The maximum shift of a host atom and defect formation energy of point defects in crystals that contain selenium

Using UPET at the PET-OMat-S+D3(BJ) level, we have calculated the maximum shift of a host atom and defect formation energy of 12 point defects in crystals that contain selenium, and the table below sets them side by side.

```
crystal     crystal structure                                                                defect  max. shift of a host atom (Å)  defect formation energy (eV)
ZnHg2SeS2                P3m1                                   Hg-on-Zn antisite, cell of 24 atoms                           0.22                           1.0
In4TeSe2S                 R3m                                     In interstitial, cell of 33 atoms                           0.55                           1.1
Sn3SeS5                  P3m1                             S vacancy (site 2 of 5), cell of 35 atoms                           0.69                           1.9
Sb2Te2Se                 R-3m  Se vacancy, +2% biaxial strain in the (0001) plane, cell of 34 atoms                           0.16                           1.9
GeSeS                    P3m1                      S-on-Se antisite (site 1 of 2), cell of 24 atoms                           0.05                          −0.4
TiHg4GeSe8                 C2                            Hg vacancy (site 2 of 3), cell of 27 atoms                           1.31                           1.5
Se                     P3_221                                          Se vacancy, cell of 26 atoms                           0.50                           1.2
W4TeSe7                  P3m1                      Te-on-W antisite (site 3 of 4), cell of 36 atoms                           0.52                           3.8
Ti2Ge2SeS                P4mm      Ge-on-Ti antisite (next to 4 Ge, 1 S and 4 Se), cell of 24 atoms                           0.09                           3.6
MoSeS                   P-3m1                                   Se-on-Mo antisite, cell of 24 atoms                           0.18                           5.1
ZnSe              zinc blende                                          Zn vacancy, cell of 31 atoms                           0.18                           3.1
CdCu2SnSe4              I-42m                                     Sn interstitial, cell of 33 atoms                           1.87                           1.6
```

For these crystals, knowing the defect formation energy tells us little about the maximum shift of a host atom, since the two are not clearly related here. In the table, the Se-on-Mo antisite in MoSeS has the highest defect formation energy and the S-on-Se antisite in GeSeS the lowest, with values of 5.1 eV and −0.4 eV respectively.

The defect energies are for neutral defects, with atoms exchanged with the pure elements.